Crystals of space group I4/mmm that contain hydrogen: lattice parameter a, band gap and density

7 crystals of space group I4/mmm that contain hydrogen were calculated with LDA in GPAW. The table gives their lattice parameter a, band gap and density. The column of mean atomic mass was taken from the formulas, not computed.

```
crystal  a (Å)  mean atomic mass (u)  band gap (eV)  density (g/cm³)
HfH2      3.44                 60.17          0.000            12.02
ZrH2      3.48                 31.08          0.000             5.91
Li2PtH4   4.68                 30.43          1.507             5.73
Li2PdH4   4.71                 17.76          0.984             3.38
K2CaH4    4.29                 17.47          3.083             1.61
TiH2      3.13                 16.63          0.000             4.05
Li2NiH4   4.52                 10.94          0.360             2.36
```

Band gap down the group, one element varied: Li2NiH4 0.360 eV, Li2PdH4 0.984 eV, Li2PtH4 1.507 eV. Each step is an increase. Crystals with a larger band gap mostly have a larger lattice parameter a as well. K2CaH4 and Li2PdH4 go against this: K2CaH4 has the larger band gap (3.083 eV against 0.984 eV), yet its lattice parameter a is smaller, 4.29 Å against 4.71 Å.